## Notes on effective hole mass and minimum direct gap of crystals of four elements

Below are the effective hole mass and minimum direct gap for 17 crystals of four elements. All values are my own calculations, done with PBEsol in GPAW 26.7.0. These calculations do not tell me whether all of these crystals can be made. Some of them exist only on paper.

\begin{tabular}{lrrr}
\hline
crystal & structure & hole mass (mₑ) & minimum direct gap (eV) \\
\hline
CsRbPb2Cl6 & P4/mmm & 0.17 & 1.750 \\
Cd5HgSeS5 & P3m1 & 0.24 & 0.428 \\
MgHg2PbS4 & P3m1 & 0.26 & 0.504 \\
B4SbAsP2 & Pmm2 & 0.26 & 0.759 \\
Zn3Cd3Se2S4 & P3m1 & 0.32 & 1.114 \\
MgZnCd2O4 & Pm & 0.36 & 0.487 \\
LiZnPTe4 & I-4 & 0.48 & 1.062 \\
TiPbTeO2 & P4mm & 0.48 & 0.721 \\
AlGaCdS4 & I-4 & 0.50 & 2.363 \\
MgTiSb2S6 & R3 & 0.62 & 0.811 \\
ScAlInN3 & P3m1 & 0.69 & 2.207 \\
BaZrSi2O7 & Imma & 1.08 & 2.119 \\
Ba3Ti2SnO9 & Cmmm & 1.12 & 2.417 \\
ZnCdGe2O6 & R3 & 1.85 & 2.035 \\
BaHfAs2O8 & P-3m1 & 1.88 & 3.764 \\
Zr2TiSiO8 & C2/m & 2.00 & 1.524 \\
YTaSi2O8 & I-4m2 & 2.39 & 3.623 \\
\hline
\end{tabular}

Of all entries, BaHfAs2O8 comes out with the largest minimum direct gap (3.764 eV). The smallest minimum direct gap is that of Cd5HgSeS5, at 0.428 eV. As a rule in this table, a larger effective hole mass goes together with a larger minimum direct gap. I note TiPbTeO2 against CsRbPb2Cl6 as an exception: the effective hole mass is 0.48 mₑ vs. 0.17 mₑ, so the effective hole mass of TiPbTeO2 is larger, while its minimum direct gap, 0.721 eV, is smaller than the 1.750 eV I get for CsRbPb2Cl6.